My calculations with PBE in GPAW 26.7.0 with local orbitals gave the effective electron mass and minimum direct gap of the 18 crystals that contain oxygen shown in the table. Unlike the other columns, the mean atomic mass comes from the formula and not from the calculations.

| crystal | electron mass (mₑ) | minimum direct gap (eV) | mean atomic mass (u) |
|---|---|---|---|
| SnSiO4 (I4_1md) | 0.25 | 1.892 | 35 |
| ZrHfPb2O6 (Amm2) | 0.34 | 2.855 | 78 |
| MgSiO3 (C2/m) | 0.37 | 4.242 | 20 |
| TiSnPb2O6 (Amm2) | 0.44 | 1.970 | 68 |
| SnSiO4 (F-43m) | 0.47 | 2.713 | 35 |
| Y2SiGeO7 (Cm) | 0.48 | 4.382 | 36 |
| SiGeN2O (Cm) | 0.48 | 3.420 | 29 |
| Si2CO6 (C2) | 0.68 | 6.282 | 18 |
| HfWO5 (Pmn2_1) | 0.75 | 0.838 | 63 |
| CdMoSnO6 (P312) | 0.76 | 1.928 | 47 |
| Ta3SbO10 (Pm) | 0.96 | 2.041 | 59 |
| SnSiO4 (Cc) | 0.97 | 2.949 | 35 |
| SiSnCO6 (P2) | 1.03 | 2.637 | 28 |
| TiSiO4 (R-3m) | 1.19 | 3.109 | 23 |
| TaBi3O7 (P-1) | 1.33 | 2.598 | 84 |
| TiSiCO6 (P2) | 2.43 | 3.554 | 20 |
| TiSiO4 (F-43m) | 3.87 | 4.088 | 23 |
| Mg4NbAlO8 (I-4) | 5.69 | 3.460 | 25 |

- In general I found that a higher mean atomic mass goes together with a smaller minimum direct gap, but not in every case.
- An example that breaks the pattern is ZrHfPb2O6 compared with SnSiO4 (I4_1md). Its mean atomic mass (78 u) is higher than that of SnSiO4 (I4_1md) (35 u), and still its minimum direct gap (2.855 eV) is larger than the 1.892 eV of SnSiO4 (I4_1md).
- Averaged over the 11 crystals that contain silicon, the minimum direct gap is 3.570 eV. For the remaining crystals the average is 2.241 eV.